Formation energy and density of crystals of space group C2/m that contain oxygen

For 8 crystals of space group C2/m that contain oxygen, the formation energy and density were calculated with SevenNet-l3i5. The calculations were run in SevenNet, and the results are collected in the table.

```
crystal,formation energy (eV/atom),density (g/cm³)
Ba2Bi2Se3O2,-1.52,6.45
Si3GeO8,-2.35,4.70
LaAlO3,-3.18,4.92
Mg3Zn2O5,-2.15,4.78
Al4CdSnO8,-2.11,4.82
MgZnO2,-2.00,5.09
TiAlBi2O6,-2.00,8.20
Ag2Sb8O21,-1.06,6.79
```

Of all crystals in the table, LaAlO3 has the lowest formation energy (-3.18 eV/atom) and Ag2Sb8O21 the highest (-1.06 eV/atom). A tendency can be seen for the formation energy to be higher in crystals whose density is higher.

LaAlO3 and Mg3Zn2O5 go against this. Although the density of LaAlO3 (4.92 g/cm³) is higher than that of Mg3Zn2O5 (4.78 g/cm³), a lower formation energy is obtained for LaAlO3: -3.18 eV/atom against -2.15 eV/atom. Among the listed crystals, 3 contain aluminium. Their mean formation energy is -2.43 eV/atom, against -1.82 eV/atom for the others.